In this round I calculated band gaps for 8 crystals that contain oxygen using SIESTA with PBE, and I list the values here. For the structures I used geometries previously relaxed with PBEsol. The mean atomic mass column is taken from the formulas and not from any of the runs.

```
crystal             band gap (eV)  mean atomic mass (u)
HgSO4 (Pmn2_1)              1.897                    49
Al2Mo4CO (P-3m1)            0.000                    58
CuAuO2 (P-3m1)              0.000                    73
ScTiAl2O6 (R3)              0.000                    24
La2ScTiO6 (P4/mmm)          0.000                    47
LaIn2BiO6 (R32)             1.942                    67
Sr2ZrGeO6 (Fm-3m)           4.289                    44
MgNiO2 (R-3m)               1.171                    29
```

Knowing the band gap of a crystal here tells me little about its mean atomic mass. With PBE, calculated band gaps usually come out smaller than the measured values.